I ran PBE calculations in VASP for 20 crystals of space group R-3m, and the table below gives the elastic constant C44 and effective hole mass that came out of them. Calculations of this kind don't show whether all of these crystals can actually be made, and some of them exist only on paper.

```
crystal     C44 (GPa)  hole mass (mₑ)
GaP                44            0.20
RbNbN2             46            0.32
CdPb3S4            27            0.33
Y2ScAlN4          108            0.41
YAlN2              98            0.44
BaMgS2             30            0.46
CdPbSe2            24            0.47
SrMgS2             37            0.48
Y3In2N5            67            0.60
HfSi5N8           176            0.62
ZrSi5N8           168            0.63
Sc3GaN4            95            0.67
ZnSiN2             53            0.68
ScAl2InN4         122            0.69
PtSn3S8            25            1.55
RbLi6BiO6          47            1.73
Li2TaCo3O8         54            2.71
CdSnF4             31            3.28
LiTlF4             32            4.48
SrPbF4             29            5.41
```

Sorting the table by elastic constant C44 does not bring the effective hole mass into any recognisable order. The mean elastic constant C44 is 132 GPa for the 3 crystals that contain silicon and 54 GPa for all the others. HfSi5N8 comes out with the highest elastic constant C44 in the table (176 GPa), and CdPbSe2 with the lowest elastic constant C44 (24 GPa).